**Sheets that contain cadmium: electron affinity and mean nearest-neighbour distance**

The table below lists the electron affinity and mean nearest-neighbour distance of 10 sheets that contain cadmium, all calculated with PBE+D3(BJ) in GPAW.

\begin{tabular}{lrrr}
\hline
crystal & form & electron affinity (eV) & mean nearest-neighbour distance (Å) \\
\hline
CdGeI6 & 2 layers & 5.87 & 2.81 \\
CdF2 & turned 180°, F over F & 5.15 & 2.27 \\
CdHgCl4 & single layer & 4.86 & 2.66 \\
CdCl2 & 3 layers & 4.32 & 2.65 \\
Cd2I3Cl & single layer & 4.03 & 2.88 \\
CaCdCl4 & 2 layers & 4.01 & 2.67 \\
Cd2AsI & single layer & 3.91 & 2.68 \\
CdGeI4 & single layer & 3.89 & 3.00 \\
ZnCdCl4 & 2 layers & 3.88 & 2.51 \\
MgCdBr2Cl2 & single layer & 3.64 & 2.60 \\
\hline
\end{tabular}

Whatever connection there may be between electron affinity and mean nearest-neighbour distance, it does not show up in these numbers. CdGeI4 tops the list for mean nearest-neighbour distance with 3.00 Å, while CdF2 comes last with 2.27 Å.